We consider 8 crystals of space group Cm that contain oxygen. Their Poisson's ratio, transverse speed of sound, volume per atom and lattice parameter c were calculated at the PET-OMat-S+D3(BJ) level with UPET and are listed in the table.

| crystal | Poisson's ratio | transverse speed of sound (km/s) | volume per atom (Å³) | c (Å) |
|---|---|---|---|---|
| Y2VInO7 | 0.375 | 2.475 | 15.656 | 5.3505 |
| Y2VAlO7 | 0.348 | 3.189 | 14.160 | 5.0339 |
| Hf3VO8 | 0.354 | 2.679 | 13.892 | 6.8559 |
| ZrTi2VO8 | 0.367 | 3.440 | 12.723 | 6.6793 |
| Ti2NbVO8 | 0.349 | 3.775 | 12.672 | 6.6341 |
| Ti2TaVO8 | 0.346 | 3.478 | 12.624 | 6.5995 |
| Ti3VO8 | 0.351 | 3.944 | 12.003 | 6.5429 |
| NaLiAlCoO4 | 0.222 | 4.767 | 8.732 | 4.9257 |

Crystals with a higher Poisson's ratio tend to have a lower transverse speed of sound, although the trend is not strict. Ti3VO8 runs against this trend. Its Poisson's ratio is higher than that of Y2VAlO7 (0.351 against 0.348), yet its transverse speed of sound is higher (3.944 km/s against 3.189 km/s).

Hf3VO8 and Ti2NbVO8 have nearly the same Poisson's ratio, 0.354 and 0.349, but clearly different transverse speeds of sound, 2.679 km/s and 3.775 km/s. The values of the Poisson's ratio span a range between NaLiAlCoO4, at 0.222, and Y2VInO7, at 0.375. These results do not indicate whether the crystals can all be made. Some of them have so far existed only on paper.